**Band gaps across crystals of three elements**

We now look at 9 crystals of three elements. Their band gaps, as given below, come from mBJ calculations carried out in VASP. The crystal structures used here had been relaxed beforehand with PBE. The mean atomic mass follows from the formula and does not depend on the calculations.

```
crystal    structure  mean atomic mass (u)  band gap (eV)
CaCrO4      I4_1/amd                  26.0            2.9
LuVO4         I4_1/a                  48.3            3.4
Sr3PbF8         Cmmm                  51.8            6.9
Ga4AsP3         Amm2                  55.8            2.1
GaBAs2        Pmn2_1                  57.6            1.0
PbTiO3          Amm2                  60.6            2.8
InAgSe2        I-42d                  95.2            0.9
MgCdTe2          R3m                  98.0            2.1
Cs2Pd3Se4       Fmmm                 100.1            1.5
```

There is a general tendency for the mean atomic mass to be lower in crystals whose band gap is larger. Not every pair follows this. Although MgCdTe2 has a larger band gap than GaBAs2 (2.1 eV against 1.0 eV), its mean atomic mass is higher (98.0 u against 57.6 u). The band gap ranges from 0.9 eV for InAgSe2 up to 6.9 eV for Sr3PbF8.